Calculated with HSE06@PBE in GPAW, the electron affinity, minimum direct gap and ionisation energy of 9 sheets that contain selenium are listed here. The structures used here had been relaxed with PBE.

| crystal | electron affinity (eV) | minimum direct gap (eV) | ionisation energy (eV) |
|---|---|---|---|
| GaSb3Te4Se2 | 4.200 | 0.940 | 5.11 |
| BiSb3Se6 | 4.817 | 1.359 | 5.87 |
| ZrSe2 | 4.689 | 2.185 | 6.07 |
| Bi3SbSe6 | 4.895 | 1.548 | 6.10 |
| GeSnSe2S2 | 5.512 | 0.980 | 6.35 |
| Pt3Se4S2 | 4.272 | 2.343 | 6.37 |
| Al3Se2S | 3.673 | 2.775 | 6.43 |
| Hf2SeS3 | 4.731 | 1.883 | 6.53 |
| Mg2GeSe6S | 4.357 | 2.215 | 6.57 |

At the ends of the ionisation energy range stand GaSb3Te4Se2, with 5.11 eV, and Mg2GeSe6S, with 6.57 eV. As a rule, though not in every case, the crystals with a higher ionisation energy also have a larger minimum direct gap. An exception is GeSnSe2S2. Its ionisation energy, 6.35 eV, is higher than that of ZrSe2, 6.07 eV, but its minimum direct gap, 0.980 eV, is smaller than the 2.185 eV of ZrSe2. The tendency likewise fails for Hf2SeS3 against Pt3Se4S2: a higher ionisation energy (6.53 eV against 6.37 eV) goes with a smaller minimum direct gap (1.883 eV against 2.343 eV).